**Crystals that contain silver and their density of states near the Fermi level and volume per atom**

For 16 crystals that contain silver, the density of states near the Fermi level and volume per atom were calculated with PBEsol using Quantum ESPRESSO and are given below.

| crystal | DOS within 0.2 eV of the Fermi level (states/eV per atom) | volume per atom (Å³) |
|---|---|---|
| InAgAu2 (Pmm2) | 0.266 | 17.9 |
| InAg2 (P6_3/mmc) | 0.228 | 18.4 |
| Hf2Ag (I4/mmm) | 0.414 | 19.9 |
| SrAg4SbP (R3m) | 0.159 | 20.8 |
| Al2Cd4AgIr (R3m) | 0.368 | 19.2 |
| Ag2H (CdI2 type) | 0.139 | 12.1 |
| V4Ag5 (I4/mmm) | 0.638 | 15.4 |
| GaAg (R-3m) | 0.340 | 16.6 |
| NaAg4Sb2 (R-3m) | 0.286 | 21.9 |
| Al3InAg2 (Fmm2) | 0.375 | 18.3 |
| Li2TaAgO4 (P-6m2) | 0.189 | 12.8 |
| AgPt (CsCl type) | 1.216 | 15.8 |
| Ag3Sn (P6_3/mmc) | 0.260 | 18.0 |
| Cu3Ag (Cu3Au type) | 0.308 | 12.7 |
| ScAg3C (Pm-3m) | 0.830 | 15.9 |
| AgPt (Pm) | 0.596 | 15.6 |

With 21.9 Å³, the volume per atom of NaAg4Sb2 is the largest in the table. That of Ag2H, 12.1 Å³, is the smallest. No consistent connection is found here between density of states near the Fermi level and volume per atom.